The table below lists the mean nearest-neighbour distance and density of states near the Fermi level of 6 films that contain potassium, all calculated at the PBE level with Quantum ESPRESSO.

```
crystal          crystal structure                     film  mean nearest-neighbour distance (Å)  DOS within 0.2 eV of the Fermi level (states/eV per atom)
Cs2K(110)                        –  11 Å, Cs at the surface                               4.5392                                                      1.151
KMg2(110)                        –  11 Å, Mg at the surface                               3.7102                                                      0.912
KPb2(110)                        –  11 Å, Pb at the surface                               3.2742                                                      1.371
KLi2Bi(0001)                     –    8 Å, K at the surface                               2.9862                                                      0.211
KIn4(100)                   I4/mmm                    7.4 Å                               3.1729                                                      0.621
K2Ba3Sr3(11-20)                R3m                    7.1 Å                               4.2512                                                      1.531
```

Of the crystals in the table, K2Ba3Sr3(11-20) has the highest density of states near the Fermi level, at 1.531 states/eV per atom, and KLi2Bi(0001) the lowest, at 0.211 states/eV per atom. There is a general tendency for the density of states near the Fermi level to be higher in those crystals whose mean nearest-neighbour distance is larger. Compare Cs2K(110) with KPb2(110): the mean nearest-neighbour distance is larger for Cs2K(110) (4.5392 Å, against 3.2742 Å), whereas the density of states near the Fermi level is lower (1.151 states/eV per atom, against 1.371 states/eV per atom).